### Point defects in crystals that contain aluminium, calculated maximum shift of a host atom and outward shift of the neighbours

This section collects maximum shift of a host atom and outward shift of the neighbours for 12 point defects in crystals that contain aluminium. All values are my own CHGNet 0.3.0 results from the chgnet package.

| crystal | crystal structure | defect | max. shift of a host atom (Å) | mean outward shift of neighbours (Å) |
|---|---|---|---|---|
| Al7GaP8 | R3m | P vacancy (site 8 of 8), cell of 47 atoms | 0.16 | -0.095 |
| Al | hcp | Al vacancy, cell of 71 atoms | 0.05 | -0.047 |
| AlIr | CsCl type | Ir vacancy, cell of 31 atoms | 0.04 | -0.038 |
| InAlN2 | R3m | In vacancy, cell of 27 atoms | 0.21 | 0.017 |
| AlIn3N4 | P3m1 | In vacancy (site 3 of 3), cell of 31 atoms | 0.17 | 0.060 |
| Al4GaAsP4 | R3m | As-on-Ga antisite, cell of 70 atoms | 0.07 | 0.065 |
| Al5SbAs3P | Imm2 | As vacancy (site 2 of 3), cell of 29 atoms | 0.23 | 0.067 |
| GaAlAs2 | P3m1 | Al-on-As antisite (site 5 of 6), cell of 36 atoms | 0.16 | 0.089 |
| YAl3O6 | C2/m | Al vacancy (5-fold site), cell of 29 atoms | 0.48 | 0.115 |
| Al8As5P3 | Pm | Al-on-As antisite (site 3 of 5), cell of 32 atoms | 0.23 | 0.168 |
| ScAl3O6 | R3 | Al vacancy (site 3 of 3), cell of 39 atoms | 0.38 | 0.186 |
| Al3GaIn2N6 | Cm | N vacancy (next to 3 Al and 1 Ga), cell of 35 atoms | 0.31 | 0.269 |

- The outward shift of the neighbours ranges from -0.095 Å for the P vacancy in Al7GaP8 to 0.269 Å for the N vacancy in Al3GaIn2N6.
- Where the outward shift of the neighbours is larger, the maximum shift of a host atom tends to be larger too.
- The Al-on-As antisite in GaAlAs2 and the In vacancy in InAlN2 go against this: the Al-on-As antisite in GaAlAs2 has the larger outward shift of the neighbours of the two (0.089 Å against 0.017 Å), yet its maximum shift of a host atom is smaller (0.16 Å against 0.21 Å).
- There is a further exception in my results. For the Ir vacancy in AlIr I obtain an outward shift of the neighbours of -0.038 Å and a maximum shift of a host atom of 0.04 Å, whereas for the P vacancy in Al7GaP8 the values are -0.095 Å and 0.16 Å. So the Ir vacancy in AlIr has the larger outward shift of the neighbours, yet its maximum shift of a host atom is smaller than that of the P vacancy in Al7GaP8.